Calculations with r2SCAN in VASP gave the mean nearest-neighbour distance, ionisation energy and band gap of 9 films with (11-20) faces that contain selenium. These values are collected in the table.

```
crystal            crystal structure    film  mean nearest-neighbour distance (Å)  ionisation energy (eV)  band gap (eV)
Sn3TeSeS(11-20)                 P3m1   8.5 Å                                2.732                     4.7            1.0
Pb3Se2S(11-20)                 P-3m1   8.5 Å                                2.798                     4.8            1.5
Sn3TeSe2(11-20)                P-3m1   4.4 Å                                2.785                     4.9            1.3
Ge4SnTe4Se(11-20)                R3m   4.2 Å                                2.732                     5.0            1.0
Zn3Te2Se(11-20)                 P3m1   6.4 Å                                2.503                     5.6            2.1
Zn5Te4Se(11-20)                  R3m   4.2 Å                                2.511                     5.7            2.9
MgHgTeSe(11-20)                  R3m   4.4 Å                                2.595                     5.9            2.4
MgCd2Te2Se(11-20)               P3m1   4.5 Å                                2.645                     5.9            2.7
MgSe(11-20)                 wurtzite  10.5 Å                                2.524                     6.5            3.5
```

MgSe(11-20) has the highest ionisation energy in the table, at 6.5 eV. Sn3TeSeS(11-20) has the lowest, at 4.7 eV. The ionisation energy tends to follow the band gap. It is mostly higher where the band gap is larger. Pb3Se2S(11-20) and Ge4SnTe4Se(11-20) break the tendency. With 1.5 eV, the band gap of Pb3Se2S(11-20) is larger than the 1.0 eV of Ge4SnTe4Se(11-20). Its ionisation energy, 4.8 eV, is lower than the 5.0 eV of Ge4SnTe4Se(11-20). The crystals that contain magnesium number 3. They have a mean ionisation energy of 6.1 eV. For the rest it is 5.1 eV.